## Volume per atom, maximum zone-centre phonon frequency without LO shift and elastic constant C13 of crystals that contain copper

Below are volume per atom, maximum zone-centre phonon frequency without LO shift and elastic constant C13 of 10 crystals that contain copper. None of the values is measured. They were computed in SevenNet 0.13.0 with SevenNet-0.

| crystal | structure | volume per atom (Å³) | max. phonon at Γ, no LO shift (cm⁻¹) | C13 (GPa) |
|---|---|---|---|---|
| TiCu2SnO6 | R3 | 11.3 | 619 | 66 |
| CoCu8 | I4/mmm | 11.7 | 209 | 125 |
| Fe2Co3Cu2Pt7 | P4mm | 13.7 | 244 | 154 |
| V2AlCu | P3m1 | 13.9 | 301 | 136 |
| BaCuOF | P4/nmm | 16.3 | 321 | 58 |
| Hf2AlCu | P3m1 | 18.5 | 270 | 64 |
| InCu2Sb | P-6m2 | 19.3 | 206 | 56 |
| CaCu2Se2 | P-3m1 | 19.9 | 191 | 43 |
| Al2CuPSe2 | I-4m2 | 21.7 | 391 | 60 |
| Al3CuAs2Se2 | P-4m2 | 22.8 | 359 | 53 |

Sorting by elastic constant C13 roughly reverses the order by volume per atom. The crystals with a higher elastic constant C13 mostly show a smaller volume per atom. Fe2Co3Cu2Pt7 and TiCu2SnO6 form an exception. Fe2Co3Cu2Pt7 has a higher elastic constant C13 (154 GPa against 66 GPa). Its volume per atom is larger all the same (13.7 Å³ against 11.3 Å³). Another departure involves Al2CuPSe2 and InCu2Sb. With 60 GPa, Al2CuPSe2 exceeds the 56 GPa of InCu2Sb in elastic constant C13. The volume per atom of Al2CuPSe2 still does not follow. At 21.7 Å³, it is larger than the 19.3 Å³ of InCu2Sb. At the top of the volume per atom range is Al3CuAs2Se2, with 22.8 Å³. At the bottom is TiCu2SnO6, with 11.3 Å³.